This table holds calculated Young's modulus and minimum optical phonon frequency for 11 crystals that contain yttrium. The method was SevenNet-0+D3(BJ), and the program was SevenNet.

| crystal | structure | Young's modulus (GPa) | min. optical phonon at Γ (cm⁻¹) |
|---|---|---|---|
| La2YAlO6 | R-3 | 132.04 | 86.61 |
| YAgSO | Pmm2 | 68.58 | 77.27 |
| YAl2GaN4 | P-42m | 154.63 | 164.03 |
| YSc6N7 | Immm | 268.84 | 122.35 |
| YScAl2O6 | P-3m1 | 225.08 | 121.94 |
| LaY2ScO6 | R3 | 138.67 | 124.31 |
| Li6LaYSb4 | P2/m | 55.67 | 46.84 |
| Y2InN3 | Immm | 194.49 | 104.29 |
| Li6LaYP4 | P2/m | 94.90 | 90.38 |
| YScN2 | P4/mmm | 261.17 | 190.23 |
| YTaO4 | P2_1 | 196.61 | 97.32 |

Top of the range in minimum optical phonon frequency: YScN2, 190.23 cm⁻¹. Bottom: Li6LaYSb4, 46.84 cm⁻¹. A higher Young's modulus usually goes with a higher minimum optical phonon frequency in this table.

Not all pairs follow the trend. YScAl2O6 has a higher Young's modulus than YAl2GaN4 (225.08 GPa vs. 154.63 GPa). Its minimum optical phonon frequency is lower, though: 121.94 cm⁻¹ vs. 164.03 cm⁻¹. Mean minimum optical phonon frequency: 145.22 cm⁻¹ for the 4 crystals that contain nitrogen, 92.10 cm⁻¹ for the others.